Below are the distance to the site's neighbours and density of states near the Fermi level of 16 antimony-doped crystals, all computed with PBE+D3(BJ) using the unnamed code.

```json
[
  {"crystal": "VSe2", "crystal structure": "CdI2 type", "defect": "Sb-doped, +1.5% biaxial strain in the (0001) plane, cell of 24 atoms", "mean distance to neighbours (Å)": 2.74, "DOS within 0.4 eV of the Fermi level (states/eV per atom)": 0.7},
  {"crystal": "VWSe2S2", "crystal structure": "P3m1", "defect": "Sb-doped, cell of 24 atoms", "mean distance to neighbours (Å)": 2.62, "DOS within 0.4 eV of the Fermi level (states/eV per atom)": 0.5},
  {"crystal": "Bi8TeSe3", "crystal structure": "P3m1", "defect": "Sb-doped, cell of 48 atoms", "mean distance to neighbours (Å)": 3.22, "DOS within 0.4 eV of the Fermi level (states/eV per atom)": 0.4},
  {"crystal": "VWS4", "crystal structure": "P-6m2", "defect": "Sb-doped, cell of 24 atoms", "mean distance to neighbours (Å)": 2.54, "DOS within 0.4 eV of the Fermi level (states/eV per atom)": 0.4},
  {"crystal": "TiSe2", "crystal structure": "CdI2 type", "defect": "Sb-doped, cell of 27 atoms", "mean distance to neighbours (Å)": 2.81, "DOS within 0.4 eV of the Fermi level (states/eV per atom)": 0.4},
  {"crystal": "PdBi2", "crystal structure": "I4/mmm", "defect": "Sb-doped, −1.2% biaxial strain in the (001) plane, cell of 27 atoms", "mean distance to neighbours (Å)": 3.33, "DOS within 0.4 eV of the Fermi level (states/eV per atom)": 0.4},
  {"crystal": "MoTe2", "crystal structure": "P2_1/m", "defect": "Sb-doped, cell of 24 atoms", "mean distance to neighbours (Å)": 2.74, "DOS within 0.4 eV of the Fermi level (states/eV per atom)": 0.4},
  {"crystal": "Ge2Se3S", "crystal structure": "P3m1", "defect": "Sb-doped, cell of 24 atoms", "mean distance to neighbours (Å)": 2.54, "DOS within 0.4 eV of the Fermi level (states/eV per atom)": 0.3},
  {"crystal": "NbMoSe2S2", "crystal structure": "P-6m2", "defect": "Sb-doped, cell of 24 atoms", "mean distance to neighbours (Å)": 2.94, "DOS within 0.4 eV of the Fermi level (states/eV per atom)": 0.3},
  {"crystal": "TiPdMoS6", "crystal structure": "Cm", "defect": "Sb-doped, cell of 27 atoms", "mean distance to neighbours (Å)": 2.83, "DOS within 0.4 eV of the Fermi level (states/eV per atom)": 0.3},
  {"crystal": "W3MoTe8", "crystal structure": "Pm", "defect": "Sb-doped, cell of 24 atoms", "mean distance to neighbours (Å)": 2.80, "DOS within 0.4 eV of the Fermi level (states/eV per atom)": 0.3},
  {"crystal": "NbWO4", "crystal structure": "P-6m2", "defect": "Sb-doped, cell of 24 atoms", "mean distance to neighbours (Å)": 2.08, "DOS within 0.4 eV of the Fermi level (states/eV per atom)": 0.3},
  {"crystal": "TaPt3Se6S2", "crystal structure": "Pm", "defect": "Sb-doped, cell of 36 atoms", "mean distance to neighbours (Å)": 2.73, "DOS within 0.4 eV of the Fermi level (states/eV per atom)": 0.3},
  {"crystal": "NbMoS4", "crystal structure": "P-6m2", "defect": "Sb-doped, +3% biaxial strain in the (0001) plane, cell of 24 atoms", "mean distance to neighbours (Å)": 2.61, "DOS within 0.4 eV of the Fermi level (states/eV per atom)": 0.2},
  {"crystal": "PtSeS", "crystal structure": "C2/m", "defect": "Sb-doped, cell of 36 atoms", "mean distance to neighbours (Å)": 2.65, "DOS within 0.4 eV of the Fermi level (states/eV per atom)": 0.2},
  {"crystal": "ZrPtSe2S2", "crystal structure": "P-3m1", "defect": "Sb-doped, cell of 48 atoms", "mean distance to neighbours (Å)": 2.92, "DOS within 0.4 eV of the Fermi level (states/eV per atom)": 0.2}
]
```

Sb-doped PdBi2 tops the table in distance to the site's neighbours with 3.33 Å, while Sb-doped NbWO4 is at the bottom with 2.08 Å. Across these crystals, density of states near the Fermi level and distance to the site's neighbours do not follow each other in any clear way.